The table below lists the maximum atomic spin moment and gap between filled and empty levels of 10 nitrogen-doped crystals, all calculated with HSEsol in VASP. Structural relaxation was done beforehand, with PBEsol.

```json
[
  {"crystal": "SiSn3O8", "crystal structure": "Cmmm", "defect": "N-doped, cell of 24 atoms", "max. spin moment of an atom (μB)": 0.63, "gap between filled and empty levels (eV)": 3.04},
  {"crystal": "GeO2", "crystal structure": "Pnnm", "defect": "N-doped, −1% biaxial strain in the (100) plane, cell of 24 atoms", "max. spin moment of an atom (μB)": 0.63, "gap between filled and empty levels (eV)": 2.82},
  {"crystal": "Y3ScO6", "crystal structure": "P3m1", "defect": "N-doped, cell of 30 atoms", "max. spin moment of an atom (μB)": 0.52, "gap between filled and empty levels (eV)": 1.93},
  {"crystal": "Pt3Se5S", "crystal structure": "–", "defect": "N-doped, sheet, cell of 36 atoms", "max. spin moment of an atom (μB)": 0.60, "gap between filled and empty levels (eV)": 1.93},
  {"crystal": "TiSiO4", "crystal structure": "Cmmm", "defect": "N-doped, cell of 24 atoms", "max. spin moment of an atom (μB)": 0.53, "gap between filled and empty levels (eV)": 1.65},
  {"crystal": "MgZnCdO3", "crystal structure": "Cm", "defect": "N-doped, cell of 24 atoms", "max. spin moment of an atom (μB)": 0.51, "gap between filled and empty levels (eV)": 1.55},
  {"crystal": "MgZnO2", "crystal structure": "R-3m", "defect": "N-doped, −3% biaxial strain in the (0001) plane, cell of 28 atoms", "max. spin moment of an atom (μB)": 0.46, "gap between filled and empty levels (eV)": 1.08},
  {"crystal": "CsY2AsC", "crystal structure": "P4mm", "defect": "N-doped, cell of 30 atoms", "max. spin moment of an atom (μB)": 0.07, "gap between filled and empty levels (eV)": 0.16},
  {"crystal": "MgO", "crystal structure": "rock salt", "defect": "N-doped, cell of 32 atoms", "max. spin moment of an atom (μB)": 0.51, "gap between filled and empty levels (eV)": 0.00},
  {"crystal": "Mg3ZnO4", "crystal structure": "R-3m", "defect": "N-doped, cell of 32 atoms", "max. spin moment of an atom (μB)": 0.47, "gap between filled and empty levels (eV)": 0.00}
]
```

N-doped Y3ScO6 and N-doped MgO have nearly the same maximum atomic spin moment, 0.52 μB and 0.51 μB, but clearly different gaps between filled and empty levels: 1.93 eV and 0.00 eV. By and large, the larger the maximum atomic spin moment, the larger the gap between filled and empty levels. The tendency has exceptions, among them N-doped MgO and N-doped MgZnO2. Although the maximum atomic spin moment of N-doped MgO is larger, at 0.51 μB against 0.46 μB, its gap between filled and empty levels is smaller: 0.00 eV against 1.08 eV.